# Density of states near the Fermi level and lattice parameter a for crystals of space group P-62m that contain silicon

The table below lists the density of states near the Fermi level and lattice parameter a of 12 crystals of space group P-62m that contain silicon, calculated with LDA in GPAW.

| crystal | DOS within 0.2 eV of the Fermi level (states/eV per atom) | a (Å) |
|---|---|---|
| W6Si2Ge | 0.60 | 7.03 |
| Ta6Si2Ge | 0.85 | 7.02 |
| Zr3Ti3SiGe2 | 0.64 | 6.94 |
| Mo6Si2Ge | 0.59 | 6.93 |
| Ti6Si2Ge | 0.61 | 6.80 |
| Ti3Nb3SiGe2 | 0.76 | 6.75 |
| Ti3Ta3SiGe2 | 0.79 | 6.73 |
| Pd6Si2Ge | 0.22 | 6.49 |
| Ti3Pd3Si2Ge | 0.53 | 6.36 |
| Ti3Ir3Si2Ge | 0.67 | 6.23 |
| NbCoSi | 0.84 | 6.09 |
| Ti3Co3Si2Ge | 0.73 | 5.93 |

In this set of crystals, the lattice parameter a does not follow the density of states near the Fermi level in any clear way. Of all entries, W6Si2Ge has the largest lattice parameter a (7.03 Å) and Ti3Co3Si2Ge the smallest (5.93 Å).